**The formation energies of crystals of two elements, as calculated**

For 13 crystals of two elements, the formation energies were calculated with r2SCAN, using the unnamed code, and are collected in the following table. The mean atomic mass is not a result of the calculations but follows directly from the formula.

```
crystal,structure,formation energy (eV/atom),mean atomic mass (u)
CoGe,C2/m,-0.061,66
InSb,Cmcm,-0.066,118
CoGa,CsCl type,-0.175,64
LiH,CsCl type,-0.227,4
Ni3Ge,Pm-3m,-0.244,62
LiH,zinc blende,-0.418,4
PbSe,Cmcm,-0.637,143
NiAl,CsCl type,-0.676,43
NaSe,P6_3/mmc,-0.996,51
Sr2Sb,I4/mmm,-1.054,99
SrTe,CsCl type,-1.774,108
V2O5,Pmmn,-2.466,26
Nb2O5,C2/c,-2.889,38
```

Of all crystals listed, CoGe has the highest formation energy, at -0.061 eV/atom, and Nb2O5 the lowest, at -2.889 eV/atom. When the crystals are compared by formation energy and by mean atomic mass, no clear connection between the two is found.